## Crystals of space group P4mm: mean nearest-neighbour distance and density

Calculated mean nearest-neighbour distance and density (method SevenNet-l3i5+D3(BJ), code SevenNet 0.13.0) are tabulated for 17 crystals of space group P4mm. The column for mean atomic mass is derived from the formula alone. Some of the crystals exist only on paper. The calculations do not settle which can be made.

| crystal | mean nearest-neighbour distance (Å) | density (g/cm³) | mean atomic mass (u) |
|---|---|---|---|
| CsRbClF | 2.9400 | 3.3 | 68.2 |
| RbNaHI | 2.6883 | 3.0 | 59.1 |
| SrHfSe3 | 2.6864 | 6.0 | 100.6 |
| SrHfS3 | 2.5744 | 5.0 | 72.5 |
| Sr2ZrSnO6 | 2.2218 | 5.7 | 48.1 |
| MgCd2Sn3O6 | 2.1703 | 6.2 | 58.4 |
| Ba2TiSnO6 | 2.1481 | 6.5 | 53.7 |
| K2TaNbO6 | 2.1316 | 5.7 | 44.8 |
| KNbO3 | 2.1168 | 4.5 | 36.0 |
| RbTaO3 | 2.1013 | 6.3 | 62.9 |
| SrTiO3 | 2.0927 | 5.1 | 36.7 |
| ZrTiPb2O6 | 2.0789 | 7.8 | 64.9 |
| Na2TaNbO6 | 2.0741 | 5.5 | 41.6 |
| CaTi2PbO6 | 2.0053 | 5.9 | 43.9 |
| Li2TaNbO6 | 1.9504 | 5.0 | 38.4 |
| LiNbO3 | 1.9459 | 3.8 | 29.6 |
| TaNbP2O10 | 1.6144 | 4.8 | 35.4 |

CsRbClF marks the upper end of the mean nearest-neighbour distance range with 2.9400 Å, and TaNbP2O10 the lower end with 1.6144 Å. A larger mean nearest-neighbour distance mostly goes with a higher mean atomic mass. Compare Sr2ZrSnO6 and ZrTiPb2O6: mean nearest-neighbour distance 2.2218 Å and 2.0789 Å, mean atomic mass 48.1 u and 64.9 u. Despite the larger mean nearest-neighbour distance, Sr2ZrSnO6 has the lower mean atomic mass. KNbO3 versus CaTi2PbO6 is a further counterexample: the mean nearest-neighbour distance is larger for KNbO3 (2.1168 Å against 2.0053 Å), whereas the mean atomic mass is lower for KNbO3 (36.0 u against 43.9 u). A similar mean nearest-neighbour distance does not imply a similar mean atomic mass: KNbO3 has 2.1168 Å and 36.0 u, ZrTiPb2O6 has 2.0789 Å and 64.9 u. In the series Li2TaNbO6 1.9504 Å, Na2TaNbO6 2.0741 Å, K2TaNbO6 2.1316 Å, one element moves down its group, and the mean nearest-neighbour distance rises at each step.